## Computed Debye temperature and mean nearest-neighbour distance of crystals that contain lithium

For 12 crystals that contain lithium, the table gives the Debye temperature and mean nearest-neighbour distance that UPET yields at the PET-OMat-S level.

| crystal | structure | elastic Debye temperature (K) | mean nearest-neighbour distance (Å) |
|---|---|---|---|
| Na4Li8HgPb3 | Pm-3m | 203.17 | 2.99 |
| LiScTe2 | R-3m | 236.07 | 2.96 |
| Li3In | Fm-3m | 270.03 | 2.87 |
| LiLaNi | P-62m | 221.00 | 2.79 |
| Li2Pd7Pt7 | Cm | 270.00 | 2.75 |
| Li2AlGaGe2 | F-43m | 436.56 | 2.60 |
| Li18Si5Ge3 | P3m1 | 493.09 | 2.55 |
| LiGaSe2 | I-42d | 245.66 | 2.48 |
| LiFeF4 | Cmmm | 362.32 | 1.96 |
| Li3Co2NiO6 | C2/m | 589.03 | 1.96 |
| Li2TaNbO6 | R3 | 507.73 | 1.95 |
| LiAu2H6 | P321 | 281.13 | 1.84 |

The table places Li3Co2NiO6 at the top in Debye temperature, with 589.03 K, and Na4Li8HgPb3 at the bottom, with 203.17 K. A higher Debye temperature tends to go with a smaller mean nearest-neighbour distance in this set. An exception is Li18Si5Ge3, whose Debye temperature of 493.09 K is higher than that of LiAu2H6 (281.13 K), while its mean nearest-neighbour distance, 2.55 Å, is larger than that of LiAu2H6, 1.84 Å.